The table gives substitution energy, distance to the site's neighbours and change in volume per atom for 11 arsenic-doped crystals that contain silicon, calculated with PET-MAD-S 1.6 in UPET 0.3.1.

\begin{tabular}{lrrrrr}
\hline
crystal & crystal structure & defect & substitution energy (eV) & mean distance to neighbours (Å) & change in volume (\%) \\
\hline
Si2Ge7Sn & R3m & As-doped, cell of 30 atoms & 0.4 & 2.5219 & 0.664 \\
Mo3Si & Pm-3n & As-doped, cell of 32 atoms & 0.9 & 2.7626 & 0.392 \\
ZnCu2SiTe4 & I-42m & As-doped, cell of 32 atoms & 0.4 & 2.3708 & -1.614 \\
W2MoSi6 & C2/m & As-doped, cell of 27 atoms & 1.0 & 2.6439 & 0.865 \\
LaSi & Pnma & As-doped, cell of 32 atoms & -0.9 & 2.8613 & 0.452 \\
Si2Ge & P3m1 & As-doped, cell of 54 atoms & 0.2 & 2.4447 & 0.201 \\
Si4SnC5 & R3m & As-doped, cell of 40 atoms & 1.7 & 2.2372 & 3.408 \\
HfTiSi2 & Pmn2\_1 & As-doped, cell of 32 atoms & 0.3 & 2.6759 & 0.379 \\
Si2Ge5Sn & P3m1 & As-doped, cell of 32 atoms & 0.0 & 2.5044 & -1.093 \\
PtSi & Pnma & As-doped, cell of 32 atoms & 1.1 & 2.7006 & 0.860 \\
Si3Ge2 & C2/m & As-doped, cell of 40 atoms & 0.2 & 2.4668 & 0.068 \\
\hline
\end{tabular}

The tendency is for the change in volume per atom to be larger in crystals whose substitution energy is higher. As-doped ZnCu2SiTe4 and As-doped LaSi are an exception. The substitution energy of As-doped ZnCu2SiTe4, 0.4 eV, exceeds that of As-doped LaSi, -0.9 eV, yet the change in volume per atom of As-doped ZnCu2SiTe4 is smaller: -1.614 % against 0.452 %. At the top of the range in substitution energy stands As-doped Si4SnC5, with 1.7 eV. At the bottom stands As-doped LaSi, with -0.9 eV. The energies refer to neutral defects and to exchange of atoms with the pure elements.